Below are 9 crystals of space group R3m, each with its Fermi velocity, density and mean nearest-neighbour distance as calculated with PBE in Quantum ESPRESSO 7.5.

```
crystal   mean Fermi velocity (×10⁵ m/s)  density (g/cm³)  mean nearest-neighbour distance (Å)
Li2Ag                               8.79              3.8                                 2.79
HfNbCN                              6.55             10.7                                 2.25
LiSnTeSe                            6.09              5.5                                 2.86
SiGe2Pb                             6.04              5.8                                 2.52
HfAgS2                              4.89              7.5                                 2.63
BaHfCCl                             4.82              7.2                                 2.55
ZrAgS2                              4.56              5.6                                 2.64
HfNbSiC                             3.42              8.7                                 2.36
Al2CoAg                             3.32              6.1                                 2.61
```

In general, the density falls as the mean nearest-neighbour distance rises, although not in every case. Counter to this tendency, the density of HfAgS2 (7.5 g/cm³) is higher than that of SiGe2Pb (5.8 g/cm³), even though the mean nearest-neighbour distance of HfAgS2 is larger (2.63 Å vs 2.52 Å). Among the 4 crystals that contain hafnium, the mean density is 8.5 g/cm³, against 5.4 g/cm³ for all other entries. HfNbCN has the highest density in the table, at 10.7 g/cm³, and Li2Ag the lowest, at 3.8 g/cm³.